### Computed band gaps for crystals of space group P3m1 that contain carbon

Below are calculated values for 8 crystals of space group P3m1 that contain carbon. The table gives the band gaps, computed with WC in Elk 10.4.9. The crystal structures were relaxed beforehand with another method, PBEsol. The mean atomic mass column is not computed. It is fixed by the chemical formula.

```
crystal	band gap (eV)	mean atomic mass (u)
SnC	0.811	65
TiSiC2	1.027	25
TaSiC2	0.000	58
NbSiC2	0.000	36
NbVC	0.000	52
TiSi2C3	1.158	23
NbMoCN	0.000	54
TiSi5C6	1.070	22
```

Crystals with a higher mean atomic mass mostly have a smaller band gap. An exception to the trend: SnC has a higher mean atomic mass than NbSiC2 (65 u against 36 u), but a larger band gap (0.811 eV against 0.000 eV).